**Calculated volume per atom and density of states near the Fermi level across crystals that contain hafnium**

For 10 crystals that contain hafnium, the table gives the volume per atom and density of states near the Fermi level that the unnamed code yields at the r2SCAN+D3(BJ) level.

| crystal | structure | volume per atom (Å³) | DOS within 0.2 eV of the Fermi level (states/eV per atom) |
|---|---|---|---|
| HfRh3 | Cu3Au type | 14.820 | 0.80 |
| HfTi3Si4 | Pmmm | 14.858 | 0.50 |
| HfTiGe | R3m | 19.452 | 0.48 |
| HfNb3N4 | I4/mmm | 10.834 | 0.45 |
| HfTaSe4 | P-6m2 | 23.281 | 0.43 |
| HfTi3N4 | I4/mmm | 9.979 | 0.40 |
| HfTaNbC3 | Imm2 | 11.450 | 0.28 |
| HfTe2 | CdI2 type | 30.838 | 0.16 |
| HfTi2Se6 | P-31m | 23.000 | 0.13 |
| HfIn2CdO6 | P-6m2 | 13.670 | 0.10 |

The table places HfTe2 at the top in volume per atom, with 30.838 Å³, and HfTi3N4 at the bottom, with 9.979 Å³. In this table, the volume per atom and the density of states near the Fermi level show no clear relation. Despite a similar volume per atom, 14.820 Å³ for HfRh3 and 14.858 Å³ for HfTi3Si4, the two differ clearly in the density of states near the Fermi level: 0.80 states/eV per atom against 0.50 states/eV per atom.